# Calculated mean nearest-neighbour distances of crystals of four elements

Calculations with SevenNet-l3i5 in SevenNet have given us the mean nearest-neighbour distances of 12 crystals of four elements, which are set out in the table below. Unlike the other columns, the mean atomic mass was not calculated but taken from the formula of each crystal.

| crystal | mean nearest-neighbour distance (Å) | mean atomic mass (u) |
|---|---|---|
| Sn8Te3Se3S2 (Pmm2) | 2.8809 | 102.1 |
| ZrAuSiAs (P4/nmm) | 2.7588 | 97.8 |
| Cd2HgSe2S (I-4m2) | 2.6427 | 102.6 |
| NiPd2PtGe4 (Pm) | 2.4590 | 94.6 |
| Ni3IrSi3Ge (Pm) | 2.3350 | 65.6 |
| HfWSiC (R3m) | 2.2999 | 100.6 |
| Sc2AlIn3N6 (Pm) | 2.2228 | 45.4 |
| Ta2WCN2 (P3m1) | 2.1930 | 97.6 |
| La2YScO6 (Pm) | 2.1585 | 50.8 |
| NaLuPd6O8 (Pm-3) | 2.1173 | 60.3 |
| Zr2HfGeO8 (Pm) | 1.9234 | 46.8 |
| ZrHfSi2O8 (Pm) | 1.7424 | 37.8 |

On the whole, crystals with a higher mean atomic mass also tend to have a larger mean nearest-neighbour distance, although the trend is not without exceptions. The comparison between NaLuPd6O8 and Sc2AlIn3N6 runs the other way. Although the mean atomic mass of NaLuPd6O8 is higher, at 60.3 u against 45.4 u, its mean nearest-neighbour distance is smaller, at 2.1173 Å against 2.2228 Å. The mean nearest-neighbour distance ranges from 1.7424 Å for ZrHfSi2O8 up to 2.8809 Å for Sn8Te3Se3S2.